### Maximum zone-centre phonon frequency without LO shift, transverse speed of sound, formation energy and elastic constant C12 in a set of crystals of space group P6_3/mmc

The table lists 9 crystals of space group P6_3/mmc with their maximum zone-centre phonon frequency without LO shift, transverse speed of sound, formation energy and elastic constant C12, calculated with PET-OMAD-S in UPET.

```
crystal,"max. phonon at Γ, no LO shift (cm⁻¹)",transverse speed of sound (km/s),formation energy (eV/atom),C12 (GPa)
K3P,166.7,1.9,-0.2222,13.32
ScInS2,352.1,2.7,-1.3592,28.53
Li9Ge4,427.7,2.9,-0.3649,29.03
SrHCl,1024.0,3.0,-1.5807,41.35
SrGa2P2,309.2,3.2,-0.6733,32.48
AlMo3C2,696.0,3.6,-0.1273,136.52
Nb2BAs,611.4,3.8,-0.7352,99.83
SrAl2P2,413.2,3.9,-0.7265,37.73
LiAlC,746.2,4.7,0.0843,146.60
```

Among these crystals, K3P has the lowest transverse speed of sound, 1.9 km/s, while that of LiAlC is highest, 4.7 km/s. The elastic constant C12 and the transverse speed of sound tend to rise together: a higher elastic constant C12 usually means a higher transverse speed of sound.

The tendency does not hold for AlMo3C2 and SrAl2P2. Although AlMo3C2 has the higher elastic constant C12, 136.52 GPa compared with 37.73 GPa, its transverse speed of sound of 3.6 km/s is lower than the 3.9 km/s of SrAl2P2. Averaged over the 3 crystals that contain aluminium, the transverse speed of sound is 4.1 km/s. For the remaining crystals the mean is 2.9 km/s.